The following table gives calculated values of lattice parameter a and Fermi velocity for 7 crystals of the Cu3Au type that contain indium. The calculations were carried out in the unnamed code at the r2SCAN level.

| crystal | a (Å) | mean Fermi velocity (×10⁵ m/s) |
|---|---|---|
| InCd3 | 4.495 | 14.2 |
| Al3In | 4.197 | 13.2 |
| LuIn3 | 4.562 | 8.3 |
| In3Rh | 4.291 | 5.0 |
| InPt3 | 4.014 | 4.2 |
| InPd3 | 3.999 | 3.8 |
| Sc3In | 4.525 | 1.9 |

The Fermi velocity spans a range from 1.9 ×10⁵ m/s for Sc3In up to 14.2 ×10⁵ m/s for InCd3. Across this table, the Fermi velocity and the lattice parameter a show no clear relation to each other.